### Density and volume per atom of crystals of space group P4mm

We run SevenNet-l3i5 calculations in SevenNet 0.13.0 on 11 crystals of space group P4mm and collect their density and volume per atom in the table below. The mean atomic mass in the table doesn't come from the calculations. We get it straight from the formula.

\begin{tabular}{lrrr}
\hline
crystal & density (g/cm³) & mean atomic mass (u) & volume per atom (Å³) \\
\hline
Mg2ZnCdO4 & 5.5 & 36.3 & 11.052 \\
BaPd2AsP & 6.8 & 91.2 & 22.427 \\
SrZrPd4Si4 & 6.8 & 71.7 & 17.607 \\
CuPtIrRu & 16.2 & 138.0 & 14.172 \\
BaTiS3 & 4.1 & 56.3 & 22.732 \\
Cs2Sn2Br3Cl3 & 3.7 & 84.9 & 38.278 \\
CdFePtPb & 13.0 & 142.6 & 18.278 \\
IrRuSiGe & 11.7 & 98.5 & 13.925 \\
SrTi2SnO6 & 4.9 & 39.8 & 13.612 \\
NaNbO3 & 4.1 & 32.8 & 13.120 \\
Na2Zn2SbAs & 4.5 & 62.2 & 22.977 \\
\hline
\end{tabular}

- If we scan the density column, CuPtIrRu comes out on top and Cs2Sn2Br3Cl3 ends up at the bottom.
- The table shows a clear tendency. Crystals whose mean atomic mass is higher mostly have a density that is higher too.
- Not every pair follows it. Cs2Sn2Br3Cl3 has a mean atomic mass of 84.9 u and Mg2ZnCdO4 one of 36.3 u, but the density of Cs2Sn2Br3Cl3 is 3.7 g/cm³, which is lower than the 5.5 g/cm³ of Mg2ZnCdO4.
- Compare Cs2Sn2Br3Cl3 with Mg2ZnCdO4. The atoms of Cs2Sn2Br3Cl3 are heavier, but each one also gets more space: 38.278 Å³ against 11.052 Å³. Since density is the mean atomic mass divided by the volume per atom, that extra space is what makes Cs2Sn2Br3Cl3 the less dense one.